Point defects in crystals that contain aluminium, calculated maximum gap near the Fermi level, distance to the site's neighbours and change in volume per atom

Calculations with PBE+D3(BJ) in GPAW gave the maximum gap near the Fermi level, distance to the site's neighbours and change in volume per atom shown here. The set covers 8 point defects in crystals that contain aluminium.

| crystal | crystal structure | defect | max. gap near the Fermi level (eV) | mean distance to neighbours (Å) | change in volume (%) |
|---|---|---|---|---|---|
| AlP | wurtzite | Se-doped, cell of 36 atoms | 1.9 | 2.5137 | 0.552 |
| AlGa3P4 | P-4m2 | Si-doped, cell of 32 atoms | 1.3 | 2.4060 | 0.552 |
| CrAlCl2O2 | Pmm2 | 12.5% N | 1.2 | 1.9398 | -0.015 |
| GaAlP2 | R3m | As-doped, +4.5% biaxial strain in the (0001) plane, cell of 28 atoms | 1.0 | 2.4881 | 0.403 |
| Al2SeS | P-6m2 | 12.5% P | 0.7 | 2.2981 | -0.855 |
| Al2Te3 | R3 | 6.25% Mg | 0.6 | 2.8058 | -0.298 |
| AlBPN | P-6m2 | 25% Ti, +1.5% biaxial strain in the (0001) plane | 0.4 | 1.8973 | -5.056 |
| Al2Ga6TeSe7 | P3m1 | 16.7% Si | 0.2 | 2.4492 | -0.281 |

Of all entries, Se-doped AlP shows the largest maximum gap near the Fermi level, 1.9 eV. At the other end is Al2Ga6TeSe7 with 16.7% Si, with 0.2 eV. A larger maximum gap near the Fermi level usually goes with a larger change in volume per atom in this table. Compare Al2SeS with 12.5% P and Al2Ga6TeSe7 with 16.7% Si. Al2SeS with 12.5% P has the larger maximum gap near the Fermi level, 0.7 eV against 0.2 eV. Its change in volume per atom, -0.855 %, is still smaller than the -0.281 % of Al2Ga6TeSe7 with 16.7% Si. Split the table by whether the crystals contain phosphorus. The 4 that do have a mean maximum gap near the Fermi level of 1.1 eV. The others have 0.7 eV.